## Results for crystals of three elements, maximum zone-centre phonon frequency without LO shift, minimum direct gap, mean nearest-neighbour distance and elastic constant C33

Here are the calculated maximum zone-centre phonon frequency without LO shift, minimum direct gap, mean nearest-neighbour distance and elastic constant C33 for 19 crystals of three elements, obtained with PBEsol in GPAW.

```json
[
  {"crystal": "NaAlTe2", "structure": "I-42d", "max. phonon at Γ, no LO shift (cm⁻¹)": 332.3, "minimum direct gap (eV)": 2.1, "mean nearest-neighbour distance (Å)": 2.74, "C33 (GPa)": 17.4},
  {"crystal": "CsCdP", "structure": "P4/nmm", "max. phonon at Γ, no LO shift (cm⁻¹)": 248.4, "minimum direct gap (eV)": 0.4, "mean nearest-neighbour distance (Å)": 2.97, "C33 (GPa)": 24.1},
  {"crystal": "CsMgSb", "structure": "P4/nmm", "max. phonon at Γ, no LO shift (cm⁻¹)": 253.4, "minimum direct gap (eV)": 0.9, "mean nearest-neighbour distance (Å)": 3.21, "C33 (GPa)": 27.0},
  {"crystal": "ZrSnS4", "structure": "I-4", "max. phonon at Γ, no LO shift (cm⁻¹)": 368.0, "minimum direct gap (eV)": 1.5, "mean nearest-neighbour distance (Å)": 2.41, "C33 (GPa)": 29.2},
  {"crystal": "Tl2BrF", "structure": "P4/mmm", "max. phonon at Γ, no LO shift (cm⁻¹)": 94.2, "minimum direct gap (eV)": 1.2, "mean nearest-neighbour distance (Å)": 3.10, "C33 (GPa)": 50.2},
  {"crystal": "RbAgCl2", "structure": "P-3m1", "max. phonon at Γ, no LO shift (cm⁻¹)": 184.2, "minimum direct gap (eV)": 2.5, "mean nearest-neighbour distance (Å)": 2.88, "C33 (GPa)": 59.1},
  {"crystal": "VBS4", "structure": "I-4", "max. phonon at Γ, no LO shift (cm⁻¹)": 578.4, "minimum direct gap (eV)": 0.5, "mean nearest-neighbour distance (Å)": 1.97, "C33 (GPa)": 66.8},
  {"crystal": "Li6ZnS4", "structure": "P6_3mc", "max. phonon at Γ, no LO shift (cm⁻¹)": 462.6, "minimum direct gap (eV)": 2.9, "mean nearest-neighbour distance (Å)": 2.37, "C33 (GPa)": 76.0},
  {"crystal": "NaCuS", "structure": "P4/nmm", "max. phonon at Γ, no LO shift (cm⁻¹)": 268.4, "minimum direct gap (eV)": 0.3, "mean nearest-neighbour distance (Å)": 2.56, "C33 (GPa)": 83.5},
  {"crystal": "MgHgS2", "structure": "P6_3mc", "max. phonon at Γ, no LO shift (cm⁻¹)": 373.7, "minimum direct gap (eV)": 0.8, "mean nearest-neighbour distance (Å)": 2.48, "C33 (GPa)": 92.1},
  {"crystal": "MgTiSe3", "structure": "R-3", "max. phonon at Γ, no LO shift (cm⁻¹)": 300.2, "minimum direct gap (eV)": 0.6, "mean nearest-neighbour distance (Å)": 2.56, "C33 (GPa)": 99.5},
  {"crystal": "ZnCdSe2", "structure": "R3m", "max. phonon at Γ, no LO shift (cm⁻¹)": 211.9, "minimum direct gap (eV)": 0.6, "mean nearest-neighbour distance (Å)": 2.49, "C33 (GPa)": 102.7},
  {"crystal": "SrMgS2", "structure": "P4/mmm", "max. phonon at Γ, no LO shift (cm⁻¹)": 305.3, "minimum direct gap (eV)": 1.6, "mean nearest-neighbour distance (Å)": 2.83, "C33 (GPa)": 135.3},
  {"crystal": "SiCO4", "structure": "I4_1md", "max. phonon at Γ, no LO shift (cm⁻¹)": 2425.1, "minimum direct gap (eV)": 4.8, "mean nearest-neighbour distance (Å)": 1.42, "C33 (GPa)": 186.4},
  {"crystal": "HfZnO3", "structure": "R-3", "max. phonon at Γ, no LO shift (cm⁻¹)": 659.6, "minimum direct gap (eV)": 4.2, "mean nearest-neighbour distance (Å)": 2.04, "C33 (GPa)": 224.2},
  {"crystal": "YH2F", "structure": "P4/mmm", "max. phonon at Γ, no LO shift (cm⁻¹)": 1403.8, "minimum direct gap (eV)": 2.4, "mean nearest-neighbour distance (Å)": 2.12, "C33 (GPa)": 227.7},
  {"crystal": "ScIn2N3", "structure": "P3m1", "max. phonon at Γ, no LO shift (cm⁻¹)": 617.3, "minimum direct gap (eV)": 0.7, "mean nearest-neighbour distance (Å)": 2.12, "C33 (GPa)": 233.2},
  {"crystal": "YGaO3", "structure": "P6_3/mmc", "max. phonon at Γ, no LO shift (cm⁻¹)": 729.6, "minimum direct gap (eV)": 2.7, "mean nearest-neighbour distance (Å)": 2.01, "C33 (GPa)": 262.5},
  {"crystal": "ScAlN2", "structure": "P4/mmm", "max. phonon at Γ, no LO shift (cm⁻¹)": 632.9, "minimum direct gap (eV)": 0.6, "mean nearest-neighbour distance (Å)": 2.15, "C33 (GPa)": 412.1}
]
```

The elastic constant C33 ranges from 17.4 GPa for NaAlTe2 to 412.1 GPa for ScAlN2. There is a tendency for the maximum zone-centre phonon frequency without LO shift to be higher in crystals whose elastic constant C33 is higher. ZnCdSe2 and ZrSnS4 go against this. The elastic constant C33 of ZnCdSe2 is higher (102.7 GPa against 29.2 GPa), but its maximum zone-centre phonon frequency without LO shift is lower (211.9 cm⁻¹ against 368.0 cm⁻¹). The mean elastic constant C33 is 224.4 GPa for the 3 crystals that contain oxygen and 108.5 GPa for the remainder.